The density and mean nearest-neighbour distance of crystals of space group P-6m2

Each of the 14 crystals of space group P-6m2 in the table has its density and mean nearest-neighbour distance from a calculation with LDA, run in VASP 6.6.1.

```
crystal	density (g/cm³)	mean nearest-neighbour distance (Å)
Sc2GaInS6	3.68	2.4628
SiGe	3.97	2.3706
Al3InC3	4.15	2.0048
Ti2SiGe	4.94	2.5473
TiNbAlC	5.43	2.2926
VBiP2Br2	5.83	2.6454
InTe	5.98	2.7812
ZnCdO2	6.64	2.1052
Eu4InAg3As4	8.42	2.7694
NiCu2Sn	8.45	2.3800
MnRu3B2C2	9.09	1.9546
TaCo6W	13.50	2.4321
IrRu5	14.55	2.6144
Pt3Ru3W2	18.36	2.6921
```

Pt3Ru3W2 has the highest density in the table, 18.36 g/cm³, and Sc2GaInS6 has the lowest, at 3.68 g/cm³. Knowing the mean nearest-neighbour distance of a crystal here says little about its density. With almost equal mean nearest-neighbour distances (2.6454 Å and 2.6144 Å), VBiP2Br2 and IrRu5 still differ clearly in density, at 5.83 g/cm³ and 14.55 g/cm³. Averaged over the 3 crystals that contain ruthenium, the density is 14.00 g/cm³. For the remaining crystals it is 6.45 g/cm³. Calculations of this kind do not show whether all of these crystals can be made. Some of them exist only on paper.